### Band gap, maximum atomic spin moment and volume per atom for crystals of space group P3m1 that contain selenium

For 6 crystals of space group P3m1 that contain selenium, band gap, maximum atomic spin moment and volume per atom were calculated with PBEsol, using VASP 6.6.1.

```
crystal      band gap (eV)  max. spin moment of an atom (μB)  volume per atom (Å³)
Mn4Hg2TeSe5          0.000                               4.3                26.788
Mn4Hg2SeS5           0.000                               4.3                23.131
Mn3HgTe2SeS          0.000                               4.3                27.237
MnHgSe2              0.000                               4.3                26.615
MnCoTeSe             0.000                               3.3                16.910
FeGe2Te2Se           0.000                               2.8                22.042
```

Crystals with a larger maximum atomic spin moment mostly have a larger volume per atom as well. MnCoTeSe does not fit this trend. Its maximum atomic spin moment is larger than that of FeGe2Te2Se (3.3 μB against 2.8 μB), yet its volume per atom is smaller (16.910 Å³ against 22.042 Å³). The volume per atom is largest for Mn3HgTe2SeS, at 27.237 Å³, and smallest for MnCoTeSe, at 16.910 Å³.